The table below lists the work function and surface energy of 8 films with (110) faces. I calculate all values with PBEsol in GPAW.

```
crystal,crystal structure,film,work function (eV),surface energy (J/m²)
AgRu3(110),P4/mmm,5.7 Å,4.8,2.58
NiCu(110),P4/mmm,8.7 Å,5.0,2.28
CoNiPd2(110),Pmm2,8.5 Å,5.1,1.85
TiVGe4(110),F222,6.4 Å,4.4,1.48
MgNi(110),CsCl type,10.6 Å,4.1,1.35
ScTaGa2As2(110),F222,6.6 Å,4.2,1.30
Al(110),I4/mmm,22.0 Å,4.3,1.11
LaMgAg2(110),Heusler,7.6 Å,3.0,0.87
```

AgRu3(110) has the highest surface energy in the table, 2.58 J/m², and LaMgAg2(110) the lowest, 0.87 J/m². On the whole, the work function rises with the surface energy: where the surface energy is higher, the work function tends to be larger too. Compare AgRu3(110) with CoNiPd2(110). The surface energy is 2.58 J/m² for AgRu3(110) and 1.85 J/m² for CoNiPd2(110). The work function is 4.8 eV and 5.1 eV. So AgRu3(110) has the higher surface energy and yet the smaller work function.